# Computed elastic constant C13 and mean nearest-neighbour distance of crystals of space group P-4m2

The table lists the elastic constant C13 and mean nearest-neighbour distance of 10 crystals of space group P-4m2, calculated with PET-OMAD-S in UPET 0.3.1.

```
crystal     C13 (GPa)  mean nearest-neighbour distance (Å)
TiAlN2         159.82                                1.928
NbSiC2         161.65                                1.963
HgCdTe2         35.16                                2.816
Hf2ZnCuSi4      83.78                                2.562
Zr2Al3Ga3       68.43                                2.859
SiSn3           37.18                                2.672
Zr2Al3Tl3       66.60                                3.011
Zr2Al3In3       75.76                                2.980
MoSiC2         195.18                                1.923
Ni2NCl          86.29                                1.957
```

The mean nearest-neighbour distance ranges from 1.923 Å for MoSiC2 to 3.011 Å for Zr2Al3Tl3. The table shows a tendency for the elastic constant C13 to decrease as the mean nearest-neighbour distance increases. Compare Zr2Al3In3 with SiSn3: Zr2Al3In3 has the larger mean nearest-neighbour distance (2.980 Å versus 2.672 Å) but the higher elastic constant C13 (75.76 GPa versus 37.18 GPa).